Calculated work function and density of states near the Fermi level of films with (0001) faces

The calculations used PBE in VASP and cover 8 films with (0001) faces. For each, the table gives the work function and density of states near the Fermi level. Structural relaxation was carried out earlier with a separate method, PBEsol.

| crystal | crystal structure | film | work function (eV) | DOS within 0.2 eV of the Fermi level (states/eV per atom) |
|---|---|---|---|---|
| Y(0001) | hcp | 8.4 Å | 3.288 | 2.20 |
| SnPb3(0001) | P6_3/mmc | 11.3 Å | 3.870 | 0.55 |
| NbSi2(0001) | P6_422 | 11.0 Å | 4.048 | 0.76 |
| Zr6CN2O(0001) | – | 10 Å, O at the surface | 4.117 | 0.79 |
| Ti3Sn(0001) | P6_3/mmc | 7.0 Å | 4.209 | 2.01 |
| TaGe2(0001) | P6_222 | 6.7 Å | 4.279 | 0.95 |
| GaRu3(0001) | P6_3/mmc | 6.5 Å | 4.781 | 1.27 |
| Zr6SiCN2(0001) | – | 10 Å, Si at the surface | 5.059 | 0.82 |

No consistent trend connects the work function with the density of states near the Fermi level in this table. The work function is largest for Zr6SiCN2(0001) and smallest for Y(0001). A similar work function does not guarantee a similar density of states near the Fermi level. Ti3Sn(0001) and TaGe2(0001) have a work function of 4.209 eV and 4.279 eV but a density of states near the Fermi level of 2.01 states/eV per atom and 0.95 states/eV per atom.